### Computed electron affinity and band gap: films that contain indium

In the table, 11 films that contain indium are given with their electron affinity and band gap, which were obtained from LDA calculations in CP2K. The calculations were done on structures that had previously been relaxed with PBEsol.

| crystal | crystal structure | film | electron affinity (eV) | band gap (eV) |
|---|---|---|---|---|
| YScInN3(110) | I4mm | 4.7 Å | 3.331 | 0.60 |
| Sc3AlInN5(110) | I4mm | 8.9 Å | 3.395 | 0.81 |
| Sc2InN3(001) | Immm | 9.6 Å | 3.474 | 0.68 |
| Sc2Al2InN5(100) | C2/m | 17.6 Å | 3.821 | 0.42 |
| GaInSbP(11-20) | P3m1 | 4.2 Å | 3.911 | 1.56 |
| Ga5InAs6(010) | Cm | 12.2 Å | 4.148 | 0.80 |
| In5SbAs4(11-20) | R3m | 8.7 Å | 4.175 | 0.75 |
| GaInO3(0001) | R-3 | 4.7 Å | 4.451 | 1.28 |
| GaIn3Te4(100) | I-42m | 4.1 Å | 4.643 | 0.39 |
| InAlN2(100) | Pmn2_1 | 4.9 Å | 4.762 | 0.73 |
| AlInCu2O4(10-10) | P-3m1 | 13.3 Å | 4.961 | 0.33 |

Among the listed crystals, the electron affinity is largest for AlInCu2O4(10-10), at 4.961 eV, and smallest for YScInN3(110), at 3.331 eV. The band gap cannot be told from the electron affinity here, since no clear relation between the two is found. The 4 crystals that contain scandium have a mean electron affinity of 3.505 eV, the others one of 4.436 eV.